# Calculated minimum direct gaps for crystals of space group R3m

This file covers 14 crystals of space group R3m. Their minimum direct gaps are results of calculations with PBE0@PBE in GPAW, not measured values. Structural relaxation was carried out separately, with PBE+D3(BJ), before the properties were computed. Mean atomic masses are included for reference. They follow from the formula of each crystal.

| crystal | minimum direct gap (eV) | mean atomic mass (u) |
|---|---|---|
| InBiSe3 | 1.452 | 112.1 |
| Sb2TeSeS | 1.106 | 96.4 |
| Ga2TeSe | 1.308 | 86.5 |
| MoSe2 | 2.680 | 84.6 |
| MoSeS | 2.879 | 69.0 |
| Mg2PI | 2.583 | 51.6 |
| LiSbNF | 3.943 | 40.4 |
| Mg2PBr | 1.882 | 39.9 |
| RbNaBr2O8 | 5.058 | 33.0 |
| Mg2PCl | 1.727 | 28.8 |
| LiAsNF | 4.239 | 28.7 |
| AlBPN | 3.203 | 20.7 |
| NaHS | 5.174 | 18.7 |
| LiNO3 | 5.400 | 13.8 |

In general, a larger minimum direct gap is accompanied by a lower mean atomic mass, with some exceptions. The tendency does not hold for MoSeS and Mg2PCl. Although the minimum direct gap of MoSeS is larger (2.879 eV compared with 1.727 eV), its mean atomic mass, 69.0 u, is higher than that of Mg2PCl, 28.8 u. For the 3 crystals that contain lithium, the minimum direct gap averages 4.527 eV. The other crystals average 2.641 eV. For Mg2PCl 1.727 eV, Mg2PBr 1.882 eV, Mg2PI 2.583 eV, where one element descends its group, every step brings an increase in the minimum direct gap.

Not every crystal listed here has necessarily been made, and calculations of this kind cannot establish whether it can be. Some are known only on paper.